Calculated distance to the site's neighbours and change in volume per atom of point defects in crystals that contain selenium

For 9 point defects in crystals that contain selenium, the distance to the site's neighbours and change in volume per atom were computed with LDA, using CP2K. The results are given in the table.

```
crystal       crystal structure                                                              defect  mean distance to neighbours (Å)  change in volume (%)
MoSeS                     P-3m1                                                            8.33% Bi                           2.7822                 2.687
Cd3TeSe2                   P3m1                                                               25% P                           2.5351                −2.402
Sn3Se4S2                  P-3m1                                          Cl-doped, cell of 36 atoms                           2.7668                −0.036
Se                       P3_121                                                             3.7% Cl                           2.7087                 0.534
Sn4Te3Se                   C2/m                                                              25% Al                           2.8542                −6.106
Mo4Te5Se3                    Pm                                                               20% P                           2.3931                −6.304
Sc2Ge3Te3Se3               C2/m                                          As-doped, cell of 33 atoms                           2.7144                −0.517
SnSe                     I4/mmm                  6.25% Al, +0.75% biaxial strain in the (001) plane                           2.8794                −0.446
Sb2TeSe2                    R3m  Bi-doped, +3% biaxial strain in the (0001) plane, cell of 35 atoms                           3.0123                −0.705
```

Of all the crystals listed, Bi-doped Sb2TeSe2 has the largest distance to the site's neighbours, at 3.0123 Å. The smallest value belongs to Mo4Te5Se3 with 20% P, at 2.3931 Å. In this table there is no clear relation between the change in volume per atom and the distance to the site's neighbours.